The following table holds calculated band gap, mean nearest-neighbour distance and net spin moment per atom for 9 films with (11-20) faces. The calculations used PBEsol and were run in VASP.

```
crystal           crystal structure                    film  band gap (eV)  mean nearest-neighbour distance (Å)  net moment per atom (μB)
Cr3Mo2B10(11-20)                  –  7 Å, Mo at the surface            0.0                                 1.86                       0.1
CoPdO2(11-20)                  R-3m                   7.0 Å            0.0                                 1.88                       0.2
CoPtO2(11-20)                  R-3m                   8.4 Å            0.0                                 1.89                       0.1
CoRh(11-20)                 WC type                   7.8 Å            0.0                                 2.45                       1.3
FeMo2(11-20)              CdI2 type                   4.3 Å            0.0                                 2.50                       0.7
NiPt(11-20)                    R-3m                   6.7 Å            0.0                                 2.51                       0.5
MnAlPt(11-20)              P6_3/mmc                   4.3 Å            0.0                                 2.57                       1.3
CaMn2Sb2(11-20)               P-3m1                   6.3 Å            0.0                                 2.63                       1.2
MnCdTe2(11-20)                 P3m1                   9.0 Å            0.4                                 2.69                       1.2
```

With 2.69 Å, MnCdTe2(11-20) has the largest mean nearest-neighbour distance of all, while the mean nearest-neighbour distance of Cr3Mo2B10(11-20), 1.86 Å, is the smallest in the table. As a tendency, the net spin moment per atom is larger in those crystals whose mean nearest-neighbour distance is larger. Compare NiPt(11-20) and CoRh(11-20): the first has the larger mean nearest-neighbour distance, 2.51 Å against 2.45 Å, but its net spin moment per atom is smaller, 0.5 μB against 1.3 μB.